## A survey of elastic constant C33 and maximum zone-centre phonon frequency without LO shift in crystals that contain lanthanum

The following table gathers calculated values of the elastic constant C33 and maximum zone-centre phonon frequency without LO shift for 14 crystals that contain lanthanum. All of them come from PBEsol calculations carried out in Quantum ESPRESSO.

```
crystal             C33 (GPa)  max. phonon at Γ, no LO shift (cm⁻¹)
La2Se3 (P-3m1)          46.09                                 175.5
La2I3Br3 (P-6)          50.76                                 143.7
La2Br3Cl3 (P-6)         66.00                                 230.5
LaSc2S4I (P4/mmm)       71.69                                 315.4
LaCl3 (P6_3/m)          73.02                                 250.6
KLaO2 (R-3m)            94.69                                 413.8
La2Br3F3 (P-6)         104.14                                 341.7
La2O3 (P-3m1)          133.71                                 440.5
LaNi2P2 (I4/mmm)       181.13                                 329.4
LaRu2Si2 (I4/mmm)      181.30                                 397.7
LaRh2Si2 (I4/mmm)      188.13                                 359.3
CaLaAlO4 (I4mm)        253.17                                 728.6
LaAlInN3 (P3m1)        326.15                                 575.1
NaLaZr2O6 (P4/mmm)     340.08                                 763.0
```

As a rule, crystals with a higher elastic constant C33 also tend to have a higher maximum zone-centre phonon frequency without LO shift, though the tendency is not strict. One exception is LaNi2P2: its elastic constant C33 of 181.13 GPa is higher than that of KLaO2 (94.69 GPa), but its maximum zone-centre phonon frequency without LO shift, 329.4 cm⁻¹, is lower than the 413.8 cm⁻¹ of KLaO2. The pair of LaRh2Si2 and La2O3 also runs against the trend. The elastic constant C33 of LaRh2Si2 is higher, at 188.13 GPa compared with 133.71 GPa for La2O3, but its maximum zone-centre phonon frequency without LO shift of 359.3 cm⁻¹ is lower than the 440.5 cm⁻¹ found for La2O3. Of the crystals in the table, NaLaZr2O6 has the highest maximum zone-centre phonon frequency without LO shift, at 763.0 cm⁻¹, and La2I3Br3 the lowest, at 143.7 cm⁻¹.